Calculated maximum zone-centre phonon frequency without LO shift and birefringence of crystals of space group I-4m2 that contain oxygen

Calculations with LDA in VASP 6.6.1 supplied the maximum zone-centre phonon frequency without LO shift and birefringence shown below for 16 crystals of space group I-4m2 that contain oxygen.

| crystal | max. phonon at Γ, no LO shift (cm⁻¹) | birefringence, extraordinary less ordinary index |
|---|---|---|
| HfSiO4 | 822 | 0.0379 |
| TaNbB2O8 | 1008 | −0.0235 |
| YTaSi2O8 | 1070 | 0.0774 |
| SnSiO4 | 854 | 0.0256 |
| HfGeO4 | 761 | 0.0122 |
| TaAlSi2O8 | 1081 | 0.0779 |
| HfTiO4 | 704 | −0.1452 |
| Hf2SiSnO8 | 963 | 0.1285 |
| ZrHfO4 | 657 | −0.0362 |
| LuTaO4 | 720 | −0.1022 |
| YTaO4 | 722 | −0.1091 |
| LuTaSi2O8 | 1073 | 0.0729 |
| ScTaO4 | 688 | −0.0847 |
| ZrTiO4 | 682 | −0.1558 |
| ScTaSi2O8 | 1050 | 0.0571 |
| ZrGeO4 | 739 | 0.0229 |

There is a general tendency for the birefringence to be higher in crystals with a higher maximum zone-centre phonon frequency without LO shift. The tendency does not hold for TaNbB2O8 and HfSiO4. With a maximum zone-centre phonon frequency without LO shift of 1008 cm⁻¹, TaNbB2O8 exceeds HfSiO4 (822 cm⁻¹), while its birefringence of -0.0235 is lower than the 0.0379 of HfSiO4. Crystals that contain silicon, 7 in number, show a mean birefringence of 0.0682, compared with -0.0691 for the rest. In this table the highest birefringence belongs to Hf2SiSnO8 (0.1285) and the lowest to ZrTiO4 (-0.1558).

Whether every one of these crystals can actually be made is not shown by such calculations. Some are known only on paper.